# Formation energy, volume per atom and maximum atomic spin moment across crystals of space group R-3c that contain oxygen

Using PBE+U as implemented in VASP, we obtain the formation energy, volume per atom and maximum atomic spin moment of 6 crystals of space group R-3c that contain oxygen, shown in the table. Unlike the other columns, the mean atomic mass comes directly from the formula rather than from the calculations.

| crystal | formation energy (eV/atom) | volume per atom (Å³) | mean atomic mass (u) | max. spin moment of an atom (μB) |
|---|---|---|---|---|
| Eu3Mo2O9 | -2.671 | 13.64 | 56.6 | 6.7 |
| Ba3MnGaO6 | -2.587 | 15.54 | 57.5 | 4.2 |
| Ca3MnIrO6 | -2.520 | 12.59 | 42.1 | 4.5 |
| Sr3MnIrO6 | -2.481 | 14.16 | 55.1 | 4.5 |
| Ba3MnIrO6 | -2.432 | 15.89 | 68.6 | 4.5 |
| Sr3CoBiO6 | -2.392 | 14.52 | 57.0 | 0.0 |

A larger volume per atom largely goes together with a higher mean atomic mass, though not for every pair of crystals. Compared with Eu3Mo2O9, Sr3MnIrO6 has a larger volume per atom (14.16 Å³ against 13.64 Å³) but a lower mean atomic mass (55.1 u against 56.6 u), contrary to the trend. Along Ca3MnIrO6 12.59 Å³, Sr3MnIrO6 14.16 Å³, Ba3MnIrO6 15.89 Å³, one element descends its group and the volume per atom rises with each step.